Work function, surface energy, band gap and mean nearest-neighbour distance of films that contain aluminium

Below are 15 films that contain aluminium. The work function, surface energy, band gap and mean nearest-neighbour distance in the table come from r2SCAN calculations run in the unnamed code.

| crystal | crystal structure | film | work function (eV) | surface energy (J/m²) | band gap (eV) | mean nearest-neighbour distance (Å) |
|---|---|---|---|---|---|---|
| AlB2(10-11) | P6/mmm | 6.1 Å | 4.546 | 1.7 | 0.0 | 1.884 |
| Zr3AlIn2(110) | P4/mmm | 6.5 Å | 3.858 | 1.4 | 0.0 | 3.026 |
| Y2AlRe2Sb(010) | Amm2 | 8.4 Å | 4.063 | 1.7 | 0.0 | 2.685 |
| CrAl(100) | P4/nmm | 11.9 Å | 4.262 | 2.7 | 0.0 | 2.439 |
| Zr2AlC(10-10) | P6_3/mmc | 5.7 Å | 4.144 | 2.2 | 0.0 | 2.369 |
| Al5NiCu4(010) | Cm | 6.1 Å | 4.772 | 1.6 | 0.0 | 2.444 |
| MgAl2Cu(001) | Cmcm | 10.6 Å | 4.239 | 1.6 | 0.0 | 2.517 |
| Al4CoIr2(0001) | R-3m | 6.6 Å | 4.437 | 1.7 | 0.0 | 2.469 |
| AlAg8(001) | I4/mmm | 8.1 Å | 4.275 | 1.1 | 0.0 | 2.811 |
| AlIn6(100) | C2/m | 5.8 Å | 4.050 | 0.4 | 0.0 | 3.059 |
| TiNbAlC(11-20) | P-6m2 | 6.1 Å | 3.347 | 2.7 | 0.0 | 2.220 |
| BaAl4(100) | I4/mmm | 9.0 Å | 3.459 | 0.9 | 0.0 | 2.849 |
| Al2In2CoAu(11-20) | R-3m | 8.4 Å | 4.336 | 1.1 | 0.0 | 2.478 |
| MnAl2Si(10-10) | P6_3/mmc | 3.4 Å | 3.525 | 2.2 | 0.0 | 2.224 |
| Al2Cu(110) | antifluorite | 8.2 Å | 4.555 | 1.5 | 0.0 | 2.468 |

Split the table into the 3 crystals that contain indium and the others: the mean surface energy is 1.0 J/m² for the first group and 1.8 J/m² for the second. The surface energy and the mean nearest-neighbour distance tend to move in opposite directions in this table. An exception to this is Y2AlRe2Sb(010) compared with Al2Cu(110). Its surface energy is higher (1.7 J/m² against 1.5 J/m²), and still its mean nearest-neighbour distance (2.685 Å) is larger than that of Al2Cu(110) (2.468 Å).